**Calculated minimum optical phonon frequency and volume per atom of crystals that contain gallium**

This table collects calculated minimum optical phonon frequency and volume per atom for 14 crystals that contain gallium. The calculations were carried out in SIESTA 5.4.2 with PBEsol. The mean atomic mass is fixed by the formula, so it is not one of the calculated results.

\begin{tabular}{lrrr}
\hline
crystal & min. optical phonon at Γ (cm⁻¹) & mean atomic mass (u) & volume per atom (Å³) \\
\hline
ZnGa4CdO8 (F-43m) & 122.2 & 41.76 & 11.101 \\
Ga2PN (P4/mmm) & -231.8 & 46.11 & 13.446 \\
Ba2GaSbO6 (P4/mmm) & 103.9 & 56.21 & 13.466 \\
TaGa3 (I4/mmm) & 98.2 & 97.53 & 15.550 \\
Li3Ga (Fm-3m) & 215.0 & 22.64 & 15.734 \\
LiGa2Ag (Heusler) & 127.3 & 63.56 & 15.905 \\
ZrGa3 (Cu3Au type) & 128.2 & 75.10 & 16.963 \\
Li2AlGaGe2 (R3m) & 73.6 & 42.64 & 17.891 \\
GaTlCu2S4 (I-42m) & 52.8 & 66.18 & 20.226 \\
AlGaSbP (Pmm2) & 72.7 & 62.36 & 24.696 \\
GaInAs2 (P3m1) & 44.4 & 83.60 & 25.966 \\
NaGaTe2 (I4/mcm) & 70.9 & 86.98 & 27.622 \\
GaIn3Te4 (Cmmm) & 34.4 & 115.57 & 28.558 \\
Ga2InSb3 (I-4m2) & 41.0 & 103.26 & 31.105 \\
\hline
\end{tabular}

Crystals whose volume per atom is larger mostly turn out to have a higher mean atomic mass as well. AlGaSbP goes against this. Its volume per atom is larger than that of TaGa3 (24.696 Å³ against 15.550 Å³), yet its mean atomic mass is lower (62.36 u against 97.53 u). With nearly equal volume per atom, 15.734 Å³ for Li3Ga and 15.905 Å³ for LiGa2Ag, the two crystals still have a clearly different mean atomic mass, 22.64 u and 63.56 u.

Where the table gives a negative phonon frequency, this is to be understood as an imaginary one, and it implies that the crystal is not stable in the structure shown.